# A table of minimum optical phonon frequency, density of states near the Fermi level, maximum zone-centre phonon frequency without LO shift and Fermi velocity for crystals of space group P4/mmm that contain phosphorus

Below are calculated values of the minimum optical phonon frequency, density of states near the Fermi level, maximum zone-centre phonon frequency without LO shift and Fermi velocity for 7 crystals of space group P4/mmm that contain phosphorus, obtained with PBEsol in VASP.

| crystal | min. optical phonon at Γ (cm⁻¹) | DOS within 0.2 eV of the Fermi level (states/eV per atom) | max. phonon at Γ, no LO shift (cm⁻¹) | mean Fermi velocity (×10⁵ m/s) |
|---|---|---|---|---|
| HfTiPC | -64.15 | 0.38 | 533 | 5.8 |
| Zr2PC | 122.96 | 0.32 | 452 | 7.1 |
| ScAlP2 | 60.63 | 0.18 | 348 | 6.0 |
| TiInP2 | -75.90 | 0.52 | 312 | 5.2 |
| NaP | 177.92 | 0.27 | 285 | 11.0 |
| YInP2 | 31.30 | 0.36 | 283 | 5.5 |
| Sc2PBr | 78.01 | 1.16 | 208 | 2.7 |

The highest density of states near the Fermi level in the table belongs to Sc2PBr, at 1.16 states/eV per atom, while ScAlP2 has the lowest, at 0.18 states/eV per atom. As a rule, though not in every case, the crystals with a higher Fermi velocity are those with a lower density of states near the Fermi level. HfTiPC and YInP2 go against this tendency: with a Fermi velocity of 5.8 ×10⁵ m/s, HfTiPC exceeds YInP2 (5.5 ×10⁵ m/s) in this respect, yet its density of states near the Fermi level, 0.38 states/eV per atom, is higher than that of YInP2, 0.36 states/eV per atom.

For reading the phonon table, a negative frequency is the usual way of writing an imaginary one, and it tells us that the structure is not stable in the form considered here.